## The electron affinity and band gap of sheets that contain selenium

In the following table I have gathered the electron affinity and band gap of 12 sheets that contain selenium, which were obtained from r2SCAN+D4 calculations carried out in VASP. Before these calculations, the structures of the crystals had been relaxed with a different method, PBE+D3(BJ).

```
crystal                         form  electron affinity (eV)  band gap (eV)
Bi4Se5S                     2 layers                     5.0           0.75
Bi2Se3                      2 layers                     5.0           0.75
InBiTeSe2               single layer                     4.8           0.71
Bi2TeSe2                    3 layers                     4.7           0.91
In2SeS                      2 layers                     4.6           1.57
Bi2Sb4Te3Se6            single layer                     4.6           1.04
Bi4Te5Se                    2 layers                     4.5           0.72
As2Se3                      2 layers                     4.4           0.91
Sb2Se3                      3 layers                     4.2           0.95
Al2SeS        turned 180°, Se over S                     4.0           2.13
GaSe                        4 layers                     3.9           1.57
Ga2SeS                      2 layers                     3.7           2.18
```

There is a tendency in the table for a larger electron affinity to go together with a smaller band gap, even if not every crystal fits it. Not all crystals fit this pattern, as the case of Bi2TeSe2 and Bi4Te5Se shows: the electron affinity of Bi2TeSe2 is larger (4.7 eV against 4.5 eV), while its band gap is larger (0.91 eV against 0.72 eV). The mean band gap of the other crystals is 1.55 eV, while the 6 that contain bismuth reach a mean of 0.81 eV. At 2.18 eV, the band gap of Ga2SeS is the largest in the table, whereas InBiTeSe2 has the smallest band gap, with 0.71 eV.